**A table of surface energy and ionisation energy for films that contain indium**

We report the surface energy and ionisation energy of 14 films that contain indium, calculated at the PBEsol level with VASP.

| crystal | crystal structure | film | surface energy (J/m²) | ionisation energy (eV) |
|---|---|---|---|---|
| Ga4InSb2As3(010) | Cm | 4.2 Å | 0.477 | 5.02 |
| GaInSbN(11-20) | R3m | 7.7 Å | 0.347 | 4.48 |
| GaInN2(010) | Cm | 15.1 Å | 1.572 | 5.55 |
| AlGa2In2As5(11-20) | R3m | 8.2 Å | 0.588 | 5.05 |
| Al2InSb3(100) | I-4m2 | 4.4 Å | 0.480 | 4.98 |
| GaIn2N3(11-20) | P3m1 | 3.4 Å | 1.176 | 5.55 |
| ScInN2(010) | Cm | 7.1 Å | 1.525 | 4.55 |
| Na2In3AgS6(010) | C2/m | 17.0 Å | 0.513 | 4.92 |
| Al2In3P5(100) | I-4m2 | 4.0 Å | 0.648 | 5.44 |
| AlInP2(010) | Cm | 4.0 Å | 0.641 | 5.81 |
| Ga3InN4(010) | Cm | 8.2 Å | 1.614 | 5.64 |
| AlIn2Sb3(010) | Imm2 | 13.6 Å | 0.452 | 4.62 |
| AlInCu2O4(10-10) | P-3m1 | 13.3 Å | 0.456 | 4.95 |
| InAlN2(100) | Pmn2_1 | 9.9 Å | 1.588 | 5.58 |

The highest ionisation energy in the table belongs to AlInP2(010) (5.81 eV), the lowest to GaInSbN(11-20) (4.48 eV). Crystals with a higher surface energy tend to have a higher ionisation energy as well. For ScInN2(010) and Ga4InSb2As3(010), the trend is reversed: 1.525 J/m² against 0.477 J/m² in surface energy, but 4.55 eV against 5.02 eV in ionisation energy, so the ionisation energy of ScInN2(010) is lower. GaInN2(010) and AlInP2(010) also deviate from this trend. Although GaInN2(010) has the higher surface energy (1.572 J/m² against 0.641 J/m² for AlInP2(010)), its ionisation energy is lower, at 5.55 eV compared with 5.81 eV. The 4 crystals that contain antimony have a mean ionisation energy of 4.78 eV, the others 5.30 eV.